# Calculated minimum direct gaps for crystals that contain titanium

For 14 crystals that contain titanium, minimum direct gaps were calculated with WC using GPAW 26.7.0 and are tabulated below. Structures were relaxed beforehand with PBEsol. The mean atomic mass requires no calculation, only the formula.

| crystal | minimum direct gap (eV) | mean atomic mass (u) |
|---|---|---|
| TiNiO3 (R3c) | 1.1 | 30.91 |
| TiCoSb (half-Heusler) | 1.8 | 76.19 |
| SrTiO3 (Imma) | 2.0 | 36.70 |
| HfTi3O8 (Cmmm) | 2.1 | 37.51 |
| PbTiO3 (P4mm) | 2.1 | 60.61 |
| HfTi3O8 (C222) | 2.3 | 37.51 |
| BaSrTi2O6 (Amm2) | 2.3 | 41.67 |
| Sr2ZrTiO6 (P4/mmm) | 2.5 | 41.03 |
| ZrTiPb2O6 (I4mm) | 2.6 | 64.95 |
| HfTiO4 (P2_1/m) | 2.8 | 48.39 |
| ZrHf2TiO8 (Pmm2) | 2.9 | 52.01 |
| CaTiO2F2 (R3m) | 2.9 | 26.32 |
| Ca2TiSnO6 (I4/m) | 3.2 | 34.27 |
| HfTiO4 (I4_1/amd) | 3.6 | 48.39 |

The minimum direct gap ranges from 1.1 eV for TiNiO3 to 3.6 eV for HfTiO4 (I4_1/amd). The minimum direct gap does not follow the mean atomic mass in any clear way here.